## Volume per atom and density of crystals that contain molybdenum

For 8 crystals that contain molybdenum, the volume per atom and density given here were computed at the PBEsol level using the unnamed plane-wave code. The mean atomic mass column follows from the formula of each crystal and is included for reference.

| crystal | volume per atom (Å³) | mean atomic mass (u) | density (g/cm³) |
|---|---|---|---|
| Mo3N4 (Pm-3m) | 10.32 | 49 | 7.9 |
| MoCl6 (P-31m) | 25.52 | 44 | 2.9 |
| MgMo (R-3m) | 16.74 | 60 | 6.0 |
| MoSi2 (P6_222) | 13.17 | 51 | 6.4 |
| Ti7Mo (R-3m) | 16.34 | 54 | 5.5 |
| MoP (rock salt) | 14.71 | 63 | 7.2 |
| MoS2 (R-3m) | 17.20 | 53 | 5.2 |
| MoSe (CsCl type) | 15.00 | 87 | 9.7 |

The volumes per atom range from 10.32 Å³ for Mo3N4 to 25.52 Å³ for MoCl6. There is a general tendency for the volume per atom to decrease as the density increases, with some departures from it. One departure concerns MoSe and MoSi2. The density is 9.7 g/cm³ for MoSe and 6.4 g/cm³ for MoSi2, while the volume per atom is 15.00 Å³ and 13.17 Å³ respectively, so the volume per atom of MoSe is larger despite the higher density. That MoSe is denser than MoSi2 while having the larger volume per atom is explained by its heavier atoms. The mean atomic mass is 87 u for MoSe and 51 u for MoSi2, and density is the ratio of mean atomic mass to volume per atom.